## Crystals of space group Pm: maximum zone-centre phonon frequency without LO shift, mean nearest-neighbour distance and minimum optical phonon frequency

VASP was used with PBE to calculate the maximum zone-centre phonon frequency without LO shift, mean nearest-neighbour distance and minimum optical phonon frequency of the 8 crystals of space group Pm tabulated below.

```
crystal,"max. phonon at Γ, no LO shift (cm⁻¹)",mean nearest-neighbour distance (Å),min. optical phonon at Γ (cm⁻¹)
Al3GaP2N2,620,2.047,116
Al7InN8,804,1.911,104
BaTiSO2,752,2.119,93
Si3GeSn2N8,924,1.815,86
MgZn2CdS4,343,2.394,57
Si5Sn3,445,2.454,54
MgCdGe2O4,696,1.945,43
GaIn3SbAs3,220,2.627,29
```

GaIn3SbAs3 has the largest mean nearest-neighbour distance of all entries, at 2.627 Å. At the other end is Si3GeSn2N8, with 1.815 Å. Crystals with a larger mean nearest-neighbour distance generally have a lower maximum zone-centre phonon frequency without LO shift, although the pattern is not without exceptions. One counter-example is BaTiSO2, whose mean nearest-neighbour distance of 2.119 Å is larger than the 2.047 Å of Al3GaP2N2. Even so, its maximum zone-centre phonon frequency without LO shift is higher, at 752 cm⁻¹ compared with 620 cm⁻¹.